Computed values: defect formation energy and density of states near the Fermi level of point defects in crystals that contain lithium

Calculations with r2SCAN in GPAW gave the defect formation energy and density of states near the Fermi level of 11 point defects in crystals that contain lithium. These values are collected in the table.

```
crystal  crystal structure                                                defect  defect formation energy (eV)  DOS within 0.4 eV of the Fermi level (states/eV per atom)
LiMg2Pt            Heusler                          Pt vacancy, cell of 31 atoms                           3.0                                                       0.34
LiAl2Rh            Heusler                          Al vacancy, cell of 31 atoms                           2.0                                                       0.36
Li3In               I4/mmm            Li vacancy (site 1 of 2), cell of 31 atoms                           1.1                                                       0.37
Li2GaRh              F-43m  Li vacancy (next to 4 Ga and 4 Li), cell of 31 atoms                           1.0                                                       0.32
LiHg             CsCl type                          Li vacancy, cell of 31 atoms                           1.0                                                       0.30
Li3Sb           Cu3Au type            Li vacancy (site 2 of 2), cell of 31 atoms                           0.9                                                       0.37
Li2Si                 R-3m           Li vacancy (13-fold site), cell of 23 atoms                           0.9                                                       0.18
NaLiGa8               C2/m            Ga vacancy (site 4 of 4), cell of 29 atoms                           0.8                                                       0.26
LiIn             CsCl type                   Li-on-In antisite, cell of 32 atoms                           0.8                                                       0.30
Li2AgSn            Heusler                   Ag-on-Sn antisite, cell of 32 atoms                           0.3                                                       0.29
Li2Ga                 Cmcm            Li vacancy (8-fold site), cell of 35 atoms                           0.2                                                       0.25
```

Crystals with a higher density of states near the Fermi level mostly have a higher defect formation energy as well. Check the Ag-on-Sn antisite in Li2AgSn and the Li vacancy in Li2Si for yourself. The Ag-on-Sn antisite in Li2AgSn has the higher density of states near the Fermi level (0.29 states/eV per atom, against 0.18 states/eV per atom for the Li vacancy in Li2Si), yet its defect formation energy (0.3 eV) is lower than that of the Li vacancy in Li2Si (0.9 eV).

Each defect is neutral. Its energy assumes that atoms go to or come from the pure elements.